**Minimum direct gaps computed for crystals that contain carbon**

Listed below are 9 crystals that contain carbon with their minimum direct gaps, as calculated with HSE03 in the unnamed plane-wave code. The geometries used here came from an earlier relaxation with PBEsol. The column of mean atomic masses was obtained from the formulas, not from the calculations.

```
crystal,minimum direct gap (eV),mean atomic mass (u)
ZrSiC2 (P6_3mc),1.1,35.8
HfSiC2 (Cm),1.4,57.6
TiSiC2 (P6_3mc),1.6,25.0
HfSiC2 (P6_3mc),1.6,57.6
AlCuC2O6 (R-3),3.2,21.1
Sn3CO8 (C2),3.3,41.3
Ge3CO8 (C2),5.2,29.8
Si3CO8 (C2),7.6,18.7
CO2 (P6_222),8.3,14.7
```

A higher mean atomic mass mostly went together with a smaller minimum direct gap. An exception was HfSiC2 (P6_3mc): its mean atomic mass of 57.6 u was higher than the 35.8 u of ZrSiC2, yet its minimum direct gap, 1.6 eV, was larger than that of ZrSiC2, 1.1 eV.